Using VASP 6.6.1 at the r2SCAN level, we obtain the band gaps for 9 crystals of space group C2/m. The table below summarizes them. The geometries rest on PBE, with which we relax each crystal before the calculations reported here. The column of mean atomic masses follows from the formulas and owes nothing to the calculations.

```
crystal     band gap (eV)  mean atomic mass (u)
Li2Se3C             0.457                    44
Y5InN6              1.148                    54
Sn6As3I2Cl          0.000                   102
LaYRu4Sb4           0.000                   112
YAlSi2O7            5.188                    26
Co2IrRu             0.000                   103
SiGe4SnN8           1.617                    39
Ta2H                0.000                   121
In2Ge2O7            2.390                    44
```

A larger band gap tends to go with a lower mean atomic mass in this table. Compare Y5InN6 with Li2Se3C. The band gap of Y5InN6 is larger (1.148 eV against 0.457 eV), while its mean atomic mass is higher (54 u against 44 u).